# A table of density, mean nearest-neighbour distance and minimum direct gap for crystals of space group P3m1

Calculated density, mean nearest-neighbour distance and minimum direct gap are given for 9 crystals of space group P3m1, using RPBE as implemented in Quantum ESPRESSO 7.5. The formula alone determines the mean atomic mass listed in the table.

| crystal | density (g/cm³) | mean atomic mass (u) | mean nearest-neighbour distance (Å) | minimum direct gap (eV) |
|---|---|---|---|---|
| ScAlN2 | 3.3 | 25 | 1.962 | 3.2 |
| MgCd2SeS2 | 4.0 | 65 | 2.564 | 1.5 |
| YAlN2 | 4.1 | 36 | 2.002 | 2.3 |
| BeCd2SeS2 | 4.4 | 63 | 2.378 | 1.5 |
| ScGaN2 | 4.4 | 36 | 2.020 | 2.2 |
| GaAlN2 | 4.5 | 31 | 1.931 | 2.7 |
| ZnCd2SeS2 | 4.6 | 72 | 2.514 | 1.1 |
| InAlN2 | 5.2 | 42 | 1.976 | 0.9 |
| AlGaInN3 | 5.4 | 42 | 1.969 | 0.7 |

A larger mean nearest-neighbour distance mostly goes with a higher mean atomic mass, though not in every case. Compared with AlGaInN3, YAlN2 has a larger mean nearest-neighbour distance (2.002 Å versus 1.969 Å) and yet a lower mean atomic mass (36 u versus 42 u).